### The c-axis Drude plasma energy, transverse speed of sound and elastic constant C12 of crystals of space group P-3m1

Here we collect the c-axis Drude plasma energy, transverse speed of sound and elastic constant C12 of 9 crystals of space group P-3m1. Every value was calculated with PBEsol, using VASP.

| crystal | c-axis Drude plasma energy (eV) | transverse speed of sound (km/s) | C12 (GPa) |
|---|---|---|---|
| TiNb2C3 | 6.3 | 5.5 | 147.64 |
| Nb2Mo | 8.1 | 2.5 | 163.59 |
| HfNb2C3 | 5.1 | 4.7 | 139.57 |
| NiAgSn2 | 4.8 | 2.1 | 80.34 |
| Ti3C2N | 4.4 | 6.4 | 141.94 |
| WMoC2 | 3.9 | 4.5 | 260.06 |
| AlGa2Co2 | 4.6 | 3.3 | 108.03 |
| TiAl | 2.6 | 4.1 | 75.59 |
| HfMo2C3 | 4.4 | 3.8 | 169.07 |

For these crystals, the c-axis Drude plasma energy and the transverse speed of sound appear to vary independently of each other. No crystal here goes above the c-axis Drude plasma energy of Nb2Mo, which is 8.1 eV, or below that of TiAl, which is 2.6 eV.